Mean nearest-neighbour distance and Poisson's ratio computed for a set of crystals of space group Pmc2_1

We ran SevenNet-0 calculations in SevenNet on 10 crystals of space group Pmc2_1 and collected their mean nearest-neighbour distance and Poisson's ratio in the table below.

| crystal | mean nearest-neighbour distance (Å) | Poisson's ratio |
|---|---|---|
| Rh2SiGe | 2.442 | 0.3794 |
| Mg3CoSi2O8 | 1.774 | 0.2930 |
| TiVO4 | 1.816 | 0.3677 |
| WSiC2 | 1.900 | 0.3478 |
| NbWSi2 | 2.561 | 0.3841 |
| TiNi2MoSi2 | 2.385 | 0.3767 |
| VWSi2 | 2.446 | 0.3908 |
| VCo2NiSi2 | 2.303 | 0.3742 |
| CoNiSiGe | 2.338 | 0.3805 |
| Ga2FeCo | 2.491 | 0.3698 |

There is a rough trend in the table: a larger mean nearest-neighbour distance mostly comes with a higher Poisson's ratio. For Ga2FeCo and CoNiSiGe the rule breaks down. The mean nearest-neighbour distance is 2.491 Å for Ga2FeCo and 2.338 Å for CoNiSiGe, while the Poisson's ratio is 0.3698 for Ga2FeCo and 0.3805 for CoNiSiGe, so the Poisson's ratio of Ga2FeCo is lower.

Not every crystal listed here need exist outside the calculation. Calculations of this kind do not show whether they can all be made, and some exist only on paper.